## Band gaps of crystals of space group P3m1 that contain sulfur

Calculations with revPBE in FLEUR MaX-R8.1 gave the band gaps of 12 crystals of space group P3m1 that contain sulfur, which are collected in the table. Structural relaxation had been carried out earlier with PBE, not with the method of these calculations. Unlike the other columns, the mean atomic mass was not calculated but derived from the formula.

```
crystal     band gap (eV)  mean atomic mass (u)
MgZn3Se2S2            1.6                  55.3
CdZnS2                1.4                  60.5
Ca2CdHgS4             1.0                  65.2
Zn2CdHgS4             0.8                  71.5
ZnCdSeS               1.2                  72.2
ZnSnSeS               0.7                  73.8
Ge3TeSeS              0.4                  76.1
ZnHgSeS               0.3                  94.3
CdHgS2                0.3                  94.3
Cd2HgSeS2             0.3                  94.8
CdPbS2                1.4                  95.9
Hg4TeSeS2             0.0                 134.1
```

Of all entries, MgZn3Se2S2 has the largest band gap (1.6 eV) and Hg4TeSeS2 the smallest (0.0 eV). A larger band gap mostly goes together with a lower mean atomic mass in this table. Compared with ZnSnSeS, CdPbS2 has a larger band gap, 1.4 eV against 0.7 eV. Its mean atomic mass, however, is higher: 95.9 u against 73.8 u.

It should be recorded that calculations of this type do not settle whether the crystals can be made, and some have not been made.